The table lists the work function, mean nearest-neighbour distance and band gap of 6 films with (110) faces that contain tellurium, calculated with PBEsol in Quantum ESPRESSO.

| crystal | crystal structure | film | work function (eV) | mean nearest-neighbour distance (Å) | band gap (eV) |
|---|---|---|---|---|---|
| Zr5Te4(110) | I4/m | 15.2 Å | 3.625 | 2.902 | 0.000 |
| ReTe2(110) | Pa-3 | 4.6 Å | 4.402 | 2.621 | 0.000 |
| TeSe(110) | P4/mmm | 17.2 Å | 4.678 | 2.821 | 0.000 |
| Li2GaPTe(110) | P4/mmm | 10.1 Å | 4.583 | 2.510 | 0.000 |
| InTe(110) | rock salt | 4.4 Å | 4.617 | 2.932 | 0.000 |
| Hg3TeS2(110) | – | 12 Å, Te at the surface | 4.635 | 2.532 | 0.000 |

Of all entries, InTe(110) has the largest mean nearest-neighbour distance, at 2.932 Å, and Li2GaPTe(110) the smallest, at 2.510 Å. Mean nearest-neighbour distance does not follow work function in any clear way across these crystals.